**Computed gap between filled and empty levels, distance to the site's neighbours, change in volume per atom and substitution energy for mercury-doped crystals that contain selenium**

I computed the gap between filled and empty levels, distance to the site's neighbours, change in volume per atom and substitution energy of 7 mercury-doped crystals that contain selenium at the PBEsol level with the unnamed plane-wave code, and the table below summarizes the values.

```
crystal	crystal structure	defect	gap between filled and empty levels (eV)	mean distance to neighbours (Å)	change in volume (%)	substitution energy (eV)
Zn4SeS3	R3m	Hg-doped, cell of 32 atoms	1.37	2.502	1.77	1.36
InAgSe2	I-42d	Hg-doped, cell of 40 atoms	0.00	2.642	-0.28	1.32
Mg3Zn3SeS5	P3m1	Hg-doped, cell of 36 atoms	1.38	2.587	1.46	1.20
CdSe	zinc blende	Hg-doped, cell of 32 atoms	0.38	2.654	0.18	0.75
Cu3PSe4	Pmn2_1	Hg-doped, cell of 32 atoms	0.00	2.656	2.98	0.74
Zn5Te4Se	R3m	Hg-doped, cell of 40 atoms	0.55	2.758	1.14	0.69
Zn4CdTe4Se	Imm2	Hg-doped, cell of 50 atoms	0.90	2.733	0.09	0.60
```

In general, the distance to the site's neighbours is smaller where the substitution energy is higher, though not in every case. The tendency does not hold for Hg-doped InAgSe2 and Hg-doped Mg3Zn3SeS5. The substitution energy of Hg-doped InAgSe2 is higher (1.32 eV, against 1.20 eV for Hg-doped Mg3Zn3SeS5). Its distance to the site's neighbours is larger (2.642 Å, against 2.587 Å).